**Elastic constant C11 and elastic constant C33 of crystals of space group R-3c**

The values of elastic constant C11 and elastic constant C33 shown here for 13 crystals of space group R-3c were obtained from calculations with PET-OMAD-S, run in UPET 0.3.1.

```
crystal   C11 (GPa)  C33 (GPa)
InF3           40.4         59
LuBSe3        100.1         61
LuBS3         106.5         69
LiNO3         109.9         74
LiTaSe3       116.7         85
CdCO3         186.0         99
AlCl3          74.2        108
LuBO3         183.7        119
CuAu2Sn3      111.4        153
MgCO3         263.7        158
ScBO3         328.0        197
AlBO3         493.2        295
Ga2O3         373.5        324
```

In most pairs of crystals, the one with the higher elastic constant C33 also has the higher elastic constant C11. The tendency does not hold for AlCl3 and LiNO3. Although the elastic constant C33 of AlCl3 is higher (108 GPa compared with 74 GPa), its elastic constant C11 of 74.2 GPa is lower than the 109.9 GPa of LiNO3. In elastic constant C33, the table spans from InF3, at 59 GPa, up to Ga2O3, at 324 GPa.